The table below lists the distance to the site's neighbours, change in volume per atom and substitution energy of 11 antimony-doped crystals, calculated with PBE in GPAW.

| crystal | crystal structure | defect | mean distance to neighbours (Å) | change in volume (%) | substitution energy (eV) |
|---|---|---|---|---|---|
| Na3Li3Bi2 | P-6m2 | Sb-doped, cell of 24 atoms | 3.1849 | -1.2 | -0.3 |
| Ti4GeC3 | P-43m | Sb-doped, cell of 32 atoms | 2.5775 | 1.5 | -0.1 |
| Si5Ge3 | P3m1 | Sb-doped, −3% biaxial strain in the (0001) plane, cell of 32 atoms | 2.5760 | 1.0 | 1.2 |
| HfSnS4 | Imma | Sb-doped, cell of 24 atoms | 2.4927 | 12.6 | 1.1 |
| Si5Ge6Pb | P3m1 | Sb-doped, cell of 36 atoms | 2.6300 | 1.5 | 0.8 |
| Ga7Te10 | R32 | Sb-doped, cell of 34 atoms | 2.6718 | 1.9 | 0.7 |
| Si2Ge3Sn | I-4m2 | Sb-doped, cell of 30 atoms | 2.6743 | 0.9 | 0.5 |
| Ir2P | antifluorite | Sb-doped, cell of 24 atoms | 2.5718 | 3.5 | 2.3 |
| SiSn | P3m1 | Sb-doped, cell of 24 atoms | 2.6636 | 0.4 | 0.6 |
| Ge2SnTe2Se | P3m1 | Sb-doped, cell of 24 atoms | 2.9576 | 1.6 | 0.7 |
| Sn4SeS7 | R3m | Sb-doped, cell of 24 atoms | 2.6633 | 0.4 | 1.0 |

At the top of the range for substitution energy was Sb-doped Ir2P with 2.3 eV. At the bottom was Sb-doped Na3Li3Bi2 with -0.3 eV. On the whole, the distance to the site's neighbours tended to be smaller where the substitution energy was higher. An exception to this was found in Sb-doped Ga7Te10 compared with Sb-doped Ti4GeC3: 0.7 eV against -0.1 eV for the substitution energy, which is higher for Sb-doped Ga7Te10, but 2.6718 Å against 2.5775 Å for the distance to the site's neighbours, which is larger for Sb-doped Ga7Te10. Each defect was neutral, and atoms were exchanged with the pure elements in computing its energy.